Minimum direct gap and formation energy across crystals that contain lanthanum

CP2K calculations with LDA gave the minimum direct gap and formation energy of the 6 crystals that contain lanthanum set out in the table.

| crystal | structure | minimum direct gap (eV) | formation energy (eV/atom) |
|---|---|---|---|
| LaScO3 | P3m1 | 3.76 | -3.63 |
| La2I3F3 | Amm2 | 2.45 | -2.96 |
| LaH2F | P6/mmm | 1.78 | -1.72 |
| La2I3Cl3 | Amm2 | 1.70 | -2.29 |
| La2I3Br3 | Amm2 | 1.70 | -2.19 |
| LaYTe3 | P3m1 | 0.84 | -1.36 |

Of the crystals listed, LaYTe3 has the highest formation energy, at -1.36 eV/atom, whilst LaScO3 has the lowest, at -3.63 eV/atom. By and large, the minimum direct gap falls as the formation energy rises. Crystals whose formation energy is higher tend to have a minimum direct gap that is smaller. LaH2F goes against this: its formation energy is higher than that of La2I3Cl3 (-1.72 eV/atom against -2.29 eV/atom), yet its minimum direct gap is larger (1.78 eV against 1.70 eV). With just one element replaced by the next in its group, the formation energy goes up step by step: La2I3F3 -2.96 eV/atom, La2I3Cl3 -2.29 eV/atom, La2I3Br3 -2.19 eV/atom.